The table below holds calculated values of maximum gap near the Fermi level and maximum atomic spin moment for 7 point defects in crystals that contain vanadium. All of them come from r2SCAN runs in VASP 6.6.1. The structures come from a prior relaxation with PBE.

| crystal | crystal structure | defect | max. gap near the Fermi level (eV) | max. spin moment of an atom (μB) |
|---|---|---|---|---|
| Sr2VGaO6 | Fm-3m | Ga-on-V antisite, cell of 40 atoms | 1.655 | 0.01 |
| CaV2O6 | C2/m | 16.7% Mo | 2.798 | 0.44 |
| Hf2VAlO8 | I-4 | Hf vacancy (site 1 of 2), cell of 23 atoms | 1.296 | 0.66 |
| MgV2O6 | C2/m | V vacancy, cell of 26 atoms | 2.059 | 0.84 |
| NbVO5 | Cm | V interstitial, cell of 29 atoms | 1.405 | 1.31 |
| Li5VP2O9 | I4/mcm | Li interstitial, cell of 35 atoms | 2.837 | 2.25 |
| RbVCl3 | P6_3/mmc | 16.7% S | 0.341 | 2.28 |

The maximum gap near the Fermi level peaks at 2.837 eV for the Li interstitial in Li5VP2O9 and bottoms out at 0.341 eV for RbVCl3 with 16.7% S. Across these crystals, the maximum gap near the Fermi level does not follow the maximum atomic spin moment in any clear way. The Li interstitial in Li5VP2O9 and RbVCl3 with 16.7% S have nearly the same maximum atomic spin moment (2.25 μB and 2.28 μB) but clearly different maximum gaps near the Fermi level (2.837 eV and 0.341 eV).